Values of formation energy and product of resistivity and mean free path are given for 10 crystals that contain titanium. All were calculated with PBEsol in the unnamed code.

| crystal | formation energy (eV/atom) | resistivity × mean free path (×10⁻¹⁶ Ω m²) |
|---|---|---|
| TiAl4Cu (I4/mmm) | −0.009 | 10.97 |
| Ti3Al2Mo (P-3m1) | −0.382 | 40.40 |
| ZrTi2C (Cmmm) | −0.460 | 10.85 |
| Ti3MoSi2 (P-3m1) | −0.632 | 12.83 |
| TiPd2 (Immm) | −0.649 | 12.56 |
| TiNb2CN2 (Amm2) | −1.004 | 10.24 |
| ZrTi2N (Cmmm) | −1.106 | 17.57 |
| TiVN (P4/nmm) | −1.334 | 11.11 |
| Ti3CN2 (P-3m1) | −1.614 | 7.71 |
| Sc2TiN3 (P-3m1) | −2.036 | 15.20 |

Of all entries, Ti3Al2Mo has the largest product of resistivity and mean free path, 40.40 ×10⁻¹⁶ Ω m², and Ti3CN2 the smallest product of resistivity and mean free path, 7.71 ×10⁻¹⁶ Ω m². A relation between formation energy and product of resistivity and mean free path cannot be made out from these values.